Point defects in crystals that contain tin: maximum shift of a host atom and outward shift of the neighbours

The table covers 10 point defects in crystals that contain tin. Their maximum shift of a host atom and outward shift of the neighbours were not measured but calculated, using GFN1-xTB as implemented in tblite.

```
crystal    crystal structure                                                             defect  max. shift of a host atom (Å)  mean outward shift of neighbours (Å)
Ge3Sn                 P6_3mc               Ge vacancy (next to 1 Ge and 3 Sn), cell of 31 atoms                           0.61                                -0.447
SiSn7                  P-43m                                Sn-on-Si antisite, cell of 32 atoms                           0.18                                 0.185
SiGe6Sn5                P3m1                         Sn vacancy (site 1 of 5), cell of 35 atoms                           0.40                                -0.363
Si4Ge5Sn                 R3m                         Si vacancy (site 2 of 4), cell of 29 atoms                           0.16                                -0.098
Si3SnC4                P-43m                                 C-on-Si antisite, cell of 32 atoms                           0.29                                -0.289
Si3Ge5Sn2                R3m                         Sn vacancy (site 1 of 2), cell of 29 atoms                           2.69                                -0.760
Si3Ge3SnC               Pmm2                                Ge-on-Sn antisite, cell of 32 atoms                           0.16                                -0.142
GeSn                    P3m1                         Ge vacancy (site 2 of 3), cell of 23 atoms                           1.62                                -0.470
SiGeSn                    Pm  Sn-on-Si antisite (next to 2 Ge, 1 Si and 1 Sn), cell of 24 atoms                           0.31                                 0.187
Ge9Sn                    R3m                  Sn-on-Ge antisite (site 3 of 9), cell of 30 atoms                           0.15                                 0.147
```

Of all entries, the Sn vacancy in Si3Ge5Sn2 had the largest maximum shift of a host atom, at 2.69 Å, and the Sn-on-Ge antisite in Ge9Sn the smallest, at 0.15 Å. Where the outward shift of the neighbours was larger, the maximum shift of a host atom was mostly smaller. Not every pair followed it. The Sn-on-Si antisite in SiGeSn had a larger outward shift of the neighbours than the Ge-on-Sn antisite in Si3Ge3SnC (0.187 Å against -0.142 Å), but a maximum shift of a host atom of 0.31 Å, which was larger than the 0.16 Å of the Ge-on-Sn antisite in Si3Ge3SnC.